The following table holds the band gap and mean nearest-neighbour distance of 11 crystals that contain hafnium. The values come from calculations in GPAW with r2SCAN+D3(BJ). The column of mean atomic mass is derived from the formula alone.

| crystal | structure | mean atomic mass (u) | band gap (eV) | mean nearest-neighbour distance (Å) |
|---|---|---|---|---|
| ZrHf2S6 | P-3m1 | 71.17 | 1.2 | 2.55 |
| HfSeS | P2_1/m | 96.51 | 1.0 | 2.58 |
| HfTiS4 | P-3m1 | 59.10 | 0.5 | 2.48 |
| HfCl3 | P6_3/mcm | 71.21 | 0.0 | 2.52 |
| HfMoS4 | P-6m2 | 67.11 | 0.0 | 2.48 |
| HfNb2Te6 | P-31m | 125.54 | 0.0 | 2.81 |
| Hf3TeSe5 | P3m1 | 117.55 | 0.0 | 2.69 |
| HfTaSe4 | P-3m1 | 112.55 | 0.0 | 2.63 |
| Hf2TeSeS2 | P3m1 | 104.61 | 0.0 | 2.63 |
| Hf2NbTe6 | P-31m | 135.05 | 0.0 | 2.83 |
| Hf2TeSeS2 | P2/m | 104.61 | 0.0 | 2.62 |

The mean nearest-neighbour distance and the mean atomic mass tend to rise together: where the mean nearest-neighbour distance is larger, the mean atomic mass is mostly higher as well. Compared with HfCl3, ZrHf2S6 has a larger mean nearest-neighbour distance (2.55 Å against 2.52 Å) but a mean atomic mass that is lower (71.17 u against 71.21 u). This pair runs against the tendency.